## Table of transverse speed of sound and elastic constant C12: crystals that contain gallium

Listed here are the transverse speed of sound and elastic constant C12 of 10 crystals that contain gallium, as obtained from PET-OMAD-S calculations run in UPET.

```
crystal     structure  transverse speed of sound (km/s)  C12 (GPa)
Ga2HgTe4          I-4                             1.631       18.4
AlGa2As2P       I-4m2                             2.911       27.6
SrGa2H2         P-3m1                             2.713       31.5
Ga3In2As4P        R3m                             2.445       39.3
Ga2In3AsP4        R3m                             2.612       43.3
Zr2Al3Ga3       I-4m2                             3.449       55.8
Ta6GaPt          Pm-3                             2.254      111.3
Al2GaN3          P3m1                             5.071      117.4
GaRh            P2_13                             2.319      136.5
GaRh        CsCl type                             2.408      161.4
```

Sorting the crystals by transverse speed of sound does not bring the elastic constant C12 into any recognisable order.